# Computed minimum optical phonon frequency and Fermi velocity for crystals of three elements

The minimum optical phonon frequency and Fermi velocity shown here for 13 crystals of three elements were not measured but calculated, with LDA as implemented in VASP 6.6.1.

```
crystal	structure	min. optical phonon at Γ (cm⁻¹)	mean Fermi velocity (×10⁵ m/s)
Co2AuSn	P4/mmm	95.31	1.9
MnCrGa2	Heusler	201.34	3.1
AlOs2Mo	Heusler	180.86	3.6
TiTaW2	Cmm2	80.49	3.8
Pt2WMo	P4/mmm	95.86	4.3
Al2PtIr	Heusler	107.03	5.1
LiNiCu2	P4/mmm	177.15	5.3
TiTaSi2	Pmmm	-64.73	5.3
NiPdSi	half-Heusler	216.68	7.2
Al2CuIr	Heusler	121.90	8.3
AlAgGe	half-Heusler	117.97	8.5
TaNbN2	P4/mmm	-248.09	8.6
CdAgSb	half-Heusler	96.33	9.4
```

- Within this set of crystals, the minimum optical phonon frequency and the Fermi velocity showed no clear connection.
- Averaged over the 3 crystals that contain tantalum, the minimum optical phonon frequency was -77.44 cm⁻¹, compared with 141.04 cm⁻¹ for the remaining crystals.
- The minimum optical phonon frequency was almost equal for Co2AuSn (95.31 cm⁻¹) and CdAgSb (96.33 cm⁻¹), whereas the Fermi velocity was 1.9 ×10⁵ m/s for the former and 9.4 ×10⁵ m/s for the latter.

Where a frequency in the table appeared as a negative number, it stood for an imaginary frequency, and the structure was therefore not stable in that form.